The table below lists the formation energies of 15 crystals of space group Fm-3m, calculated with SevenNet-l3i5 in SevenNet 0.13.0. The column for the mean atomic mass is derived from the formula of each crystal rather than from the calculations.

```
crystal	mean atomic mass (u)	formation energy (eV/atom)
AlAg3	87.6	-0.04
AlCu3	54.4	-0.18
GaPb2BiO6	78.9	-1.09
Rb2AgSbBr6	88.0	-1.13
Ba2TaBiO6	76.1	-2.53
Ba2ScSnO6	53.4	-2.54
K2TaNbO6	44.8	-2.55
BaTi2SnO6	44.8	-2.63
ScTl3F6	77.2	-2.69
Ca2LaNbO6	40.8	-2.70
Sr2HfSnO6	56.8	-2.79
KLaTi2O6	37.0	-3.00
SrCaTi2O6	31.9	-3.11
SrEuTi2O6	43.1	-3.14
Sr2ZrTiO6	41.0	-3.17
```

Among these crystals, the formation energy is highest for AlAg3 (-0.04 eV/atom) and lowest for Sr2ZrTiO6 (-3.17 eV/atom). As a general tendency, rather than a rule, the crystals with a higher mean atomic mass are also those with a higher formation energy. Compared with K2TaNbO6, Sr2HfSnO6 has the higher mean atomic mass (56.8 u against 44.8 u) and nevertheless the lower formation energy (-2.79 eV/atom against -2.55 eV/atom), contrary to the tendency. The same irregularity appears for ScTl3F6 relative to AlCu3. Here ScTl3F6 has the higher mean atomic mass of the two, with 77.2 u against 54.4 u, and yet its formation energy is lower, amounting to -2.69 eV/atom as against -0.18 eV/atom for AlCu3. AlCu3 and Ba2ScSnO6 have nearly the same mean atomic mass (54.4 u and 53.4 u), yet their formation energy differs clearly (-0.18 eV/atom against -2.54 eV/atom). The 11 crystals that contain oxygen have a mean formation energy of -2.66 eV/atom, against -1.01 eV/atom for the remaining crystals.